Comparing in-plane Young's modulus and mean nearest-neighbour distance across single layers

Below are 6 single layers. Their in-plane Young's modulus and mean nearest-neighbour distance come from calculations with SevenNet-0, run in SevenNet 0.13.0.

```
crystal,in-plane Young's modulus (N/m),mean nearest-neighbour distance (Å)
LiIO4,16.6,1.84
TiSeS,44.7,2.45
TiSe2,33.2,2.57
Bi2S3,46.2,2.80
Sc2SnTe4,50.8,2.98
PbBr2,11.5,3.08
```

For the mean nearest-neighbour distance, the two ends of the range are PbBr2 and LiIO4. PbBr2 sits at the top with 3.08 Å, and LiIO4 sits at the bottom with 1.84 Å. Put the in-plane Young's modulus column next to the mean nearest-neighbour distance column and no pattern appears. In this set there is no clear link between them.